Below you will find 7 crystals of the NiAs type. Their elastic constant C13 and maximum zone-centre phonon frequency without LO shift were calculated with r2SCAN, and VASP 6.6.1 was the program used.

```
crystal,C13 (GPa),"max. phonon at Γ, no LO shift (cm⁻¹)"
NbS,140,379
PdS,114,213
PtSb,100,179
NiSe,92,212
PdTe,78,166
PtPb,75,162
AuSn,62,157
```

One trend stands out: when the maximum zone-centre phonon frequency without LO shift is higher, the elastic constant C13 is in most cases higher too. Not every pair follows it. Compare NiSe and PtSb: the maximum zone-centre phonon frequency without LO shift of NiSe is 212 cm⁻¹, that of PtSb is 179 cm⁻¹, but for the elastic constant C13 we find 92 GPa for NiSe and 100 GPa for PtSb, so the elastic constant C13 of NiSe is lower.